The following table gives calculated values of maximum atomic spin moments for 6 crystals of the CdI2 type. The calculations were carried out in FLEUR at the PBE level. The structures used here were not relaxed in the present calculations but had previously been relaxed with rev-vdW-DF2. No calculation was needed for the mean atomic mass, which is obtained directly from the chemical formula.

```
crystal  mean atomic mass (u)  max. spin moment of an atom (μB)
FeTe2                  103.68                              1.21
FeI2                   103.21                              3.40
CoBr2                   72.91                              2.47
FeBr2                   71.88                              3.49
MnBr2                   71.58                              4.47
FeCl2                   42.25                              3.53
```

The maximum atomic spin moment and the mean atomic mass broadly move in opposite directions, so that crystals whose maximum atomic spin moment is larger usually have a lower mean atomic mass. Not all crystals follow the trend, as FeI2 and CoBr2 show. The maximum atomic spin moment is larger for FeI2 (3.40 μB versus 2.47 μB), but the mean atomic mass of FeI2, 103.21 u, is higher than that of CoBr2, 72.91 u. In FeCl2 3.53 μB, FeBr2 3.49 μB, FeI2 3.40 μB, where only one element changes from one member of its group to the next, the maximum atomic spin moment becomes smaller step by step.